The table lists 7 crystals of three elements together with their minimum direct gap and mean nearest-neighbour distance, as calculated with LDA in VASP. Unlike the other columns, the mean atomic mass comes straight from the formula rather than from the calculations.

```
crystal	structure	minimum direct gap (eV)	mean nearest-neighbour distance (Å)	mean atomic mass (u)
CaSnO3	P4mm	2.6	2.081	41.36
Al2GaN3	P6_3mc	3.4	1.892	27.62
MgZnTe2	P3m1	1.3	2.651	86.22
GaInO3	Cmc2_1	1.6	1.908	46.51
LaGaO3	R-3c	4.1	2.042	51.33
Zn5Se2S3	R3m	1.5	2.327	58.10
WMoS4	P-3m1	1.6	2.386	68.01
```

As a rough rule here, the larger the minimum direct gap, the smaller the mean nearest-neighbour distance. The trend does not hold for CaSnO3 compared with GaInO3. With 2.6 eV against 1.6 eV, CaSnO3 has the larger minimum direct gap, but its mean nearest-neighbour distance of 2.081 Å is larger than that of GaInO3, which is 1.908 Å.

None of the other crystals reaches the minimum direct gap of LaGaO3, which is 4.1 eV, and none goes below that of MgZnTe2, which is 1.3 eV. The mean minimum direct gap is 3.0 eV among the 3 crystals that contain gallium and 1.8 eV among those that don't.